All the values in the table below come from calculations, not measurements: PET-OMat-S in UPET was used to work out the outward shift of the neighbours, maximum shift of a host atom and defect formation energy of 11 point defects in crystals that contain tungsten.

```
crystal	crystal structure	defect	mean outward shift of neighbours (Å)	max. shift of a host atom (Å)	defect formation energy (eV)
WSe2	–	W-on-Se antisite, sheet, cell of 36 atoms	0.014	0.089	7.2
WMoSe4	–	W vacancy, sheet, cell of 35 atoms	-0.015	0.066	4.3
NbWSi3Ge	Pm	W vacancy (next to 4 Ge and 6 Si), cell of 23 atoms	0.016	0.149	3.6
Ti3WN4	P-3m1	Ti vacancy (site 2 of 2), cell of 31 atoms	0.085	0.211	2.8
NbW2MoSi8	P2/m	Si vacancy (next to 2 Mo, 5 Si and 3 W), cell of 23 atoms	-0.027	0.120	2.7
W3MoSi7Ge	Pm	Si vacancy (site 6 of 7), cell of 23 atoms	0.000	0.114	2.3
W2MoSi6	C222	W vacancy, cell of 35 atoms	-0.079	0.125	2.3
W2MoSi5Ge	I4mm	Si vacancy (site 2 of 5), cell of 35 atoms	-0.021	0.138	1.6
TaWN2	Pmm2	Ta vacancy, cell of 31 atoms	0.063	0.113	0.7
WMoSi2Ge2	C2/m	W-on-Mo antisite, cell of 36 atoms	0.002	0.004	0.5
WN	WC type	W vacancy, cell of 35 atoms	0.044	0.158	-2.2
```

The defect formation energy ranges from -2.2 eV for the W vacancy in WN up to 7.2 eV for the W-on-Se antisite in WSe2. If you compare the defect formation energy with the maximum shift of a host atom, you will not find any clear pattern here.

Each defect is neutral, and its energy is given for atoms exchanged with the pure elements.